Below you will find 16 crystals that contain scandium, each with its longitudinal speed of sound, minimum optical phonon frequency and elastic constant C11. These numbers were calculated, not measured: the method is PET-OMat-S, and the program is UPET.

| crystal | structure | longitudinal speed of sound (km/s) | min. optical phonon at Γ (cm⁻¹) | C11 (GPa) |
|---|---|---|---|---|
| ScAl2GaN4 | R3m | 9.12 | 119.6 | 457.9 |
| YSc4N5 | I4/m | 8.98 | 188.0 | 366.6 |
| YSc3AlN5 | R3m | 8.80 | 107.8 | 367.2 |
| Sc5Ga2N7 | R-3m | 8.55 | −147.5 | 389.6 |
| ScGaB2O6 | R-3 | 8.54 | 199.6 | 360.8 |
| Sc2CN | R-3m | 8.47 | 196.6 | 265.9 |
| Sc3InN4 | P4/mmm | 8.09 | 117.8 | 376.9 |
| Sc5In2N7 | I4/mmm | 7.96 | 84.4 | 376.3 |
| YSc2Ga2N5 | R3m | 6.84 | 62.1 | 337.6 |
| ScGaInN3 | P3m1 | 6.65 | 98.3 | 326.8 |
| ScTi2BiO6 | R3 | 5.95 | 70.6 | 267.0 |
| ScIn2N3 | P3m1 | 5.90 | 51.4 | 208.9 |
| Sc2TiBiO6 | R3 | 5.76 | 80.9 | 225.2 |
| ScGa3 | Cu3Au type | 4.45 | 122.6 | 126.0 |
| ScCuSe2 | I-42d | 3.97 | 49.2 | 65.3 |
| ScAlSb2 | P3m1 | 3.72 | 30.5 | 55.1 |

The elastic constant C11 runs from 55.1 GPa for ScAlSb2 up to 457.9 GPa for ScAl2GaN4. Crystals with a higher longitudinal speed of sound mostly have a higher elastic constant C11 as well. Here is one case that does not fit: the longitudinal speed of sound is 8.98 km/s for YSc4N5 and 8.09 km/s for Sc3InN4, while the elastic constant C11 is 366.6 GPa for YSc4N5 and 376.9 GPa for Sc3InN4, so YSc4N5 has the lower elastic constant C11 of the two. Averaged over the 10 crystals that contain nitrogen, the elastic constant C11 is 347.4 GPa. Over all the others, it is 183.2 GPa.

If you spot a negative number among the phonon frequencies below, read it as an imaginary frequency. Imaginary frequencies mean the structure is not stable in the form shown.